We calculated the band gap, ionisation energy and mean nearest-neighbour distance of 6 films with (10-10) faces with r2SCAN, using VASP. The values are collected below.

```
crystal            crystal structure    film  band gap (eV)  ionisation energy (eV)  mean nearest-neighbour distance (Å)
InN(10-10)                  wurtzite   9.2 Å            0.5                   5.217                               2.0986
ZnSe(10-10)                   P6_3mc   6.9 Å            2.1                   5.884                               2.3619
CdSe(10-10)                 wurtzite   7.5 Å            1.7                   5.964                               2.5862
GaSb(10-10)                 wurtzite  11.4 Å            0.6                   4.661                               2.6248
MgTe(10-10)                 wurtzite   7.9 Å            3.1                   6.091                               2.7167
Cs2ScCoBr6(10-10)              P-3m1  19.7 Å            1.1                   3.482                               2.8692
```

The largest band gap in the table belongs to MgTe(10-10) (3.1 eV), the smallest to InN(10-10) (0.5 eV). The ionisation energy and the band gap tend to rise together: where the ionisation energy is higher, the band gap is usually larger. InN(10-10) goes against this tendency. Its ionisation energy is higher than that of Cs2ScCoBr6(10-10) (5.217 eV against 3.482 eV), yet its band gap is smaller (0.5 eV against 1.1 eV).